Table of mean nearest-neighbour distance and density of states near the Fermi level for films with (110) faces

For 13 films with (110) faces, the table gives the mean nearest-neighbour distance and density of states near the Fermi level as calculated with PBEsol in GPAW 26.7.0.

```
crystal,crystal structure,film,mean nearest-neighbour distance (Å),DOS within 0.2 eV of the Fermi level (states/eV per atom)
Co4PdIr(110),–,"7 Å, Ir at the surface",2.4183,1.3
ZrTiSi4(110),F222,4.3 Å,2.4633,0.4
HfTiSi4(110),F222,6.3 Å,2.4857,0.5
Ru2SiGe(110),P4/mmm,8.3 Å,2.5009,0.5
ScVGe4(110),F222,6.5 Å,2.5442,0.6
V2ZnAl(110),P4/mmm,5.5 Å,2.5449,1.1
MnAl(110),P4/mmm,7.7 Å,2.5554,0.7
CuAu2(110),–,"9 Å, Cu at the surface",2.5673,0.3
TaW3(110),Fm-3m,4.5 Å,2.6076,0.9
Ir(110),fcc,12.2 Å,2.6346,1.3
WMo(110),CsCl type,17.8 Å,2.6823,0.6
CdSe(110),rock salt,6.0 Å,2.7606,0.4
TiAl(110),–,"10 Å, Al at the surface",2.7673,0.9
```

In this table, no clear link between the mean nearest-neighbour distance and the density of states near the Fermi level can be seen. Although CdSe(110) and TiAl(110) match closely in mean nearest-neighbour distance, at 2.7606 Å and 2.7673 Å, their density of states near the Fermi level is clearly different, 0.4 states/eV per atom against 0.9 states/eV per atom. The 3 crystals that contain silicon have a mean density of states near the Fermi level of 0.5 states/eV per atom. For the others, the mean is 0.8 states/eV per atom.